The values in the table below are the densities of states near the Fermi level of 8 crystals that contain scandium, calculated with r2SCAN using VASP 6.6.1. I should add that the structures used here had already been relaxed with PBEsol. Unlike the other columns, the mean atomic mass was not calculated but simply taken from the formula.

```
crystal                    mean atomic mass (u)  DOS within 0.2 eV of the Fermi level (states/eV per atom)
ScGaO3 (cubic perovskite)                    33                                                       0.81
ScGa3B3 (R3m)                                41                                                       0.31
ScFe2 (cubic Laves)                          52                                                       0.48
ScNi2 (cubic Laves)                          54                                                       0.66
Sc2InBiN4 (P4/mmm)                           59                                                       0.11
Sc4Te (P-42_1c)                              61                                                       0.86
ScPb2BiS6 (Fm-3m)                            86                                                       0.56
ScTaCd2As2 (F222)                           100                                                       0.71
```

Sc4Te comes out with the highest density of states near the Fermi level in the table (0.86 states/eV per atom), and Sc2InBiN4 with the lowest density of states near the Fermi level (0.11 states/eV per atom). Between the density of states near the Fermi level and the mean atomic mass I can see no clear relation in this table.